### Calculated gap between filled and empty levels and substitution energy for sulfur-doped crystals

This brief collects calculated values of gap between filled and empty levels and substitution energy for 13 sulfur-doped crystals. All calculations were done with PBE+D3(BJ) in GPAW.

| crystal | crystal structure | defect | gap between filled and empty levels (eV) | substitution energy (eV) |
|---|---|---|---|---|
| W3MoSe8 | Pmm2 | S-doped, cell of 24 atoms | 0.80 | −0.59 |
| Hf4TeSe7 | Pm | S-doped, cell of 24 atoms | 0.00 | −0.53 |
| MoSe2 | P6_3/mmc | S-doped, cell of 24 atoms | 0.72 | −0.49 |
| GaIn3TeSe3 | P3m1 | S-doped, cell of 32 atoms | 0.29 | −0.21 |
| ZrSn3Se8 | P-3m1 | S-doped, cell of 36 atoms | 0.06 | −0.23 |
| BiSe | P-3m1 | S-doped, cell of 36 atoms | 0.00 | −0.08 |
| CdI2 | P6_3mc | S-doped, cell of 24 atoms | 0.00 | 1.92 |
| WSe2 | P6_3/mmc | S-doped, cell of 24 atoms | 0.86 | −0.59 |
| SnSe2 | CdI2 type | S-doped, cell of 27 atoms | 0.36 | −0.24 |
| Bi3Sb3Te5Se4 | Cm | S-doped, cell of 30 atoms | 0.07 | −0.06 |
| Sb4Te3Se3 | P-1 | S-doped, cell of 30 atoms | 0.09 | −0.09 |
| YIO | P4/nmm | S-doped, cell of 24 atoms | 0.00 | 2.09 |
| WMoSe4 | Pmma | S-doped, cell of 24 atoms | 0.76 | −0.53 |

On the whole, the substitution energy and the gap between filled and empty levels move in opposite directions: a higher substitution energy mostly goes with a smaller gap between filled and empty levels. Compare S-doped GaIn3TeSe3 with S-doped Hf4TeSe7: the substitution energy is −0.21 eV for S-doped GaIn3TeSe3 and −0.53 eV for S-doped Hf4TeSe7, so S-doped GaIn3TeSe3 has the higher substitution energy. Its gap between filled and empty levels, however, is larger, 0.29 eV against 0.00 eV. Defect energies are given for neutral defects, with atoms exchanged with the pure elements.